# Calculated change in volume per atom and maximum gap near the Fermi level of germanium-doped crystals

For 15 germanium-doped crystals, we calculated the change in volume per atom and maximum gap near the Fermi level with r2SCAN, using VASP 6.6.1. The results are collected in the table below.

| crystal | crystal structure | defect | change in volume (%) | max. gap near the Fermi level (eV) |
|---|---|---|---|---|
| Al2AsP | P-4m2 | Ge-doped, cell of 32 atoms | 0.31 | 1.17 |
| ScAl2BiO6 | R3 | Ge-doped, cell of 40 atoms | -1.20 | 1.71 |
| ZnSiAsP | Cc | Ge-doped, cell of 32 atoms | 0.64 | 1.44 |
| Al2SiO5 | Pnma | Ge-doped, cell of 32 atoms | 1.48 | 5.42 |
| CdP2 | I4_122 | Ge-doped, cell of 24 atoms | 1.02 | 0.85 |
| KGa3 | F222 | Ge-doped, cell of 24 atoms | 0.07 | 0.29 |
| In2CdS4 | Ama2 | Ge-doped, cell of 28 atoms | -0.43 | 0.91 |
| CaLaAlO4 | I4mm | Ge-doped, cell of 35 atoms | 0.57 | 3.43 |
| Si2N2O | Cmc2_1 | Ge-doped, cell of 30 atoms | 1.27 | 5.31 |
| Sc3AlN4 | R-3m | Ge-doped, cell of 32 atoms | 0.12 | 0.66 |
| ScAlO3 | R32 | Ge-doped, cell of 40 atoms | 1.64 | 3.02 |
| Al5InP6 | C222 | Ge-doped, cell of 24 atoms | 1.20 | 1.19 |
| Al5GaAs6 | Cm | Ge-doped, cell of 36 atoms | 0.26 | 1.62 |
| Al2SbP | R3m | Ge-doped, cell of 28 atoms | -1.95 | 0.62 |
| ZnAl2O4 | spinel | Ge-doped, cell of 28 atoms | 2.82 | 3.38 |

Ge-doped Al2SiO5 has the largest maximum gap near the Fermi level in the table, at 5.42 eV, and Ge-doped KGa3 has the smallest maximum gap near the Fermi level, at 0.29 eV. Crystals with a larger change in volume per atom tend to have a larger maximum gap near the Fermi level as well, though not necessarily without exceptions. Ge-doped CdP2 and Ge-doped ScAl2BiO6 run against this pattern. Ge-doped CdP2 has the larger change in volume per atom (1.02 % vs. -1.20 %), and still its maximum gap near the Fermi level, 0.85 eV, is smaller than the 1.71 eV found for Ge-doped ScAl2BiO6. The 6 crystals that contain oxygen have a mean maximum gap near the Fermi level of 3.71 eV, compared with 0.97 eV for the rest.